In the following table I have gathered the transverse speed of sound, shear modulus, Poisson's ratio and longitudinal speed of sound of 9 crystals that contain sulfur, which were obtained from LDA calculations carried out in SIESTA.

\begin{tabular}{lrrrr}
\hline
crystal & transverse speed of sound (km/s) & shear modulus (GPa) & Poisson's ratio & longitudinal speed of sound (km/s) \\
\hline
Na7LiS4 (P-43m) & 3.12 & 18.88 & 0.26 & 5.5 \\
Mg2SeS (Cm) & 2.39 & 15.68 & 0.37 & 5.2 \\
GaCuSeS (Cc) & 2.53 & 33.19 & 0.33 & 5.0 \\
Zn5Hg2TeS6 (R3m) & 1.95 & 21.68 & 0.37 & 4.2 \\
SrPb3S4 (Pm-3m) & 2.26 & 34.89 & 0.27 & 4.0 \\
Cd2HgSeS2 (P3m1) & 1.51 & 14.06 & 0.40 & 3.7 \\
HgS (wurtzite) & 1.46 & 16.92 & 0.40 & 3.6 \\
CdHgSeS (I-4m2) & 1.42 & 13.48 & 0.40 & 3.5 \\
Hg6TeS5 (P31m) & 1.25 & 12.22 & 0.41 & 3.2 \\
\hline
\end{tabular}

The Poisson's ratio and the shear modulus appear to be inversely linked, since a higher Poisson's ratio generally comes with a lower shear modulus in this set. One exception can be seen when comparing GaCuSeS with Na7LiS4. Although GaCuSeS has the higher Poisson's ratio (0.33 against 0.26), its shear modulus of 33.19 GPa is higher than that of Na7LiS4, which is 18.88 GPa. At 34.89 GPa, the shear modulus of SrPb3S4 is the highest in the table, whereas Hg6TeS5 has the lowest shear modulus, with 12.22 GPa. The 5 crystals that contain mercury have a mean shear modulus of 15.67 GPa, compared with 25.66 GPa for the rest.